The elastic constant C13, transverse speed of sound and shear modulus shown here were obtained from PBEsol calculations in Quantum ESPRESSO for 18 crystals of two elements. The mean atomic mass followed from the formula and was therefore not one of the calculated results.

| crystal | C13 (GPa) | mean atomic mass (u) | transverse speed of sound (km/s) | shear modulus (GPa) |
|---|---|---|---|---|
| LaI3 (P6_3/m) | 24.41 | 130 | 1.517 | 13.1 |
| CdPt (WC type) | 138.92 | 154 | 1.843 | 51.9 |
| ScPt (CsCl type) | 112.95 | 120 | 1.968 | 44.7 |
| SiSe2 (P4_12_12) | 15.43 | 62 | 2.009 | 16.6 |
| PdPt (P4/mmm) | 218.09 | 151 | 2.051 | 71.5 |
| ScOs2 (P6_3/mmc) | 210.23 | 142 | 2.188 | 69.2 |
| TiAu (P4/nmm) | 133.94 | 122 | 2.404 | 71.7 |
| TiW2 (CdI2 type) | 186.32 | 139 | 2.450 | 88.6 |
| Nb2Mo (I4/mmm) | 144.34 | 94 | 2.625 | 64.6 |
| Al2Ir (P-62m) | 99.12 | 82 | 2.911 | 80.2 |
| MgS (wurtzite) | 43.80 | 28 | 2.921 | 17.7 |
| WMo (P4/nmm) | 194.94 | 140 | 3.067 | 141.2 |
| WSi (WC type) | 207.98 | 106 | 3.141 | 118.6 |
| SiGe3 (P-4m2) | 48.48 | 61 | 3.388 | 53.3 |
| Si3Sn (R3m) | 36.96 | 51 | 3.502 | 44.3 |
| AlCl3 (R-3c) | 28.26 | 33 | 3.512 | 34.1 |
| Sc4C3 (R-3m) | 89.65 | 31 | 3.559 | 41.4 |
| Al5Mo (P6_322) | 60.36 | 38 | 4.876 | 100.4 |

When the crystals were compared, those with a higher mean atomic mass mostly had a lower transverse speed of sound. WMo and SiSe2 went against this. With 140 u, WMo had a higher mean atomic mass than SiSe2, which had 62 u. Even so, the transverse speed of sound of WMo, 3.067 km/s, was higher than that of SiSe2, 2.009 km/s. A second departure from the tendency appeared for PdPt against LaI3. The higher mean atomic mass belonged to PdPt (151 u, compared with 130 u for LaI3), but the transverse speed of sound we calculated for PdPt (2.051 km/s) is higher than that for LaI3 (1.517 km/s). Averaged over the 3 crystals that contain aluminium, the transverse speed of sound was 3.766 km/s. For the other crystals it was 2.576 km/s.